## Calculated distance to the site's neighbours, change in volume per atom and substitution energy of mercury-doped crystals that contain arsenic

We calculated the distance to the site's neighbours, change in volume per atom and substitution energy of 13 mercury-doped crystals that contain arsenic with r2SCAN. The calculations were run in the unnamed plane-wave code. The results are in the table.

\begin{tabular}{lrrrrr}
\hline
crystal & crystal structure & defect & mean distance to neighbours (Å) & change in volume (\%) & substitution energy (eV) \\
\hline
In4Sb3As & P-43m & Hg-doped, cell of 32 atoms & 2.77 & -0.40 & 0.999 \\
AlGaIn2Sb3As & Cm & Hg-doped, cell of 32 atoms & 2.74 & -0.35 & 1.089 \\
Ga3InAs4 & Amm2 & Hg-doped, cell of 32 atoms & 2.58 & -0.23 & 1.520 \\
Al2In3As5 & R3m & Hg-doped, cell of 40 atoms & 2.61 & -0.20 & 1.438 \\
In5As3P2 & Imm2 & Hg-doped, cell of 30 atoms & 2.61 & -0.19 & 1.567 \\
InAs & rock salt & Hg-doped, cell of 32 atoms & 2.89 & 0.54 & 0.758 \\
GaIn2SbAs2 & P3m1 & Hg-doped, cell of 36 atoms & 2.73 & 0.55 & 0.847 \\
Al4As3P & Amm2 & Hg-doped, cell of 64 atoms & 2.59 & 0.62 & 2.434 \\
AlGa2InAs4 & R3m & Hg-doped, cell of 48 atoms & 2.62 & 0.75 & 1.661 \\
Ga5As4P & Cm & Hg-doped, cell of 30 atoms & 2.59 & 1.31 & 1.873 \\
Al2Ga4As5N & Pm & Hg-doped, cell of 24 atoms & 2.55 & 1.52 & 1.950 \\
Zn2Sn2SbAs3 & C2 & Hg-doped, cell of 32 atoms & 2.66 & 1.57 & 0.848 \\
Ga3AlAs4 & Pm-3m & Hg-doped, cell of 32 atoms & 2.80 & 1.65 & 1.168 \\
\hline
\end{tabular}

Of all the crystals, Hg-doped Ga3AlAs4 has the largest change in volume per atom (1.65 %). Hg-doped In4Sb3As has the smallest change in volume per atom (-0.40 %). For these crystals, the change in volume per atom does not follow the substitution energy in any clear way. Hg-doped GaIn2SbAs2 and Hg-doped Zn2Sn2SbAs3 have almost the same substitution energy, 0.847 eV and 0.848 eV. But their change in volume per atom is clearly different: 0.55 % for Hg-doped GaIn2SbAs2 and 1.57 % for Hg-doped Zn2Sn2SbAs3.

All defects here are neutral. The energies assume that atoms are exchanged with the pure elements.